**Calculated values for crystals of space group Amm2: degree of spin polarisation near the Fermi level and net spin moment per atom**

Here we turn to 10 crystals of space group Amm2. Their degree of spin polarisation near the Fermi level and net spin moment per atom, as listed in the table, come from calculations with PBE performed in SIESTA.

\begin{tabular}{lrr}
\hline
crystal & degree of spin polarisation (\%) & net moment per atom (μB) \\
\hline
Al3CoCuRu & 6 & 0.07 \\
FeCo & 62 & 2.22 \\
Zr2VCoH6 & 17 & 0.15 \\
Zr2VRu3Si3 & 23 & 0.13 \\
VFeB2 & 10 & 0.46 \\
Fe4CoNi & 65 & 2.20 \\
VWSi4 & 9 & 0.08 \\
NbFePb2O6 & 65 & 0.45 \\
MnFeNi5Pd & 47 & 1.24 \\
KScRu2O6 & 20 & 0.17 \\
\hline
\end{tabular}

Splitting the table, one finds a mean degree of spin polarisation near the Fermi level of 50 % among the 5 crystals that contain iron and of 15 % among the others. The table shows a general tendency for the degree of spin polarisation near the Fermi level to rise with the net spin moment per atom, even if individual crystals depart from it. The tendency is not without exceptions. Thus VFeB2 has a larger net spin moment per atom than Zr2VRu3Si3 (0.46 μB against 0.13 μB), yet its degree of spin polarisation near the Fermi level is lower: 10 % compared with 23 %.